Gap between filled and empty levels and maximum shift of a host atom of point defects in crystals that contain silicon

Each of the 10 point defects in crystals that contain silicon in the table was calculated with PBEsol using GPAW 26.7.0, and the columns give their gap between filled and empty levels and maximum shift of a host atom.

```
crystal    crystal structure                                                                         defect  gap between filled and empty levels (eV)  max. shift of a host atom (Å)
SiGe2Sn                   Cm                              Ge-on-Si antisite (site 3 of 3), cell of 36 atoms                                     0.000                            0.0
Si2Ge3Sn                  Cm                              Ge-on-Sn antisite (site 2 of 2), cell of 24 atoms                                     0.000                            0.2
Si7Ge                     Cm                                                   Ge vacancy, cell of 31 atoms                                     0.237                            0.8
Si9Ge                    R3m                                     Si vacancy (site 8 of 9), cell of 39 atoms                                     0.000                            0.8
SiC3                     R3m  C-on-Si antisite, −0.75% biaxial strain in the (0001) plane, cell of 28 atoms                                     1.466                            0.2
Si2Ge                   Imm2                                                   Ge vacancy, cell of 29 atoms                                     0.000                            0.6
Si4Ge5Sn                Imm2                              Si-on-Ge antisite (site 2 of 5), cell of 30 atoms                                     0.074                            0.0
Zr2SiGeO8              P-4m2                                            Ge-on-Zr antisite, cell of 24 atoms                                     3.893                            0.2
MgSiN2                 I-42d                                                    N vacancy, cell of 31 atoms                                     0.000                            0.1
SiGeO4                  Cmmm                            O vacancy (next to 2 Ge and 1 Si), cell of 23 atoms                                     2.078                            0.2
```

No clear trend links the gap between filled and empty levels to the maximum shift of a host atom among the entries listed.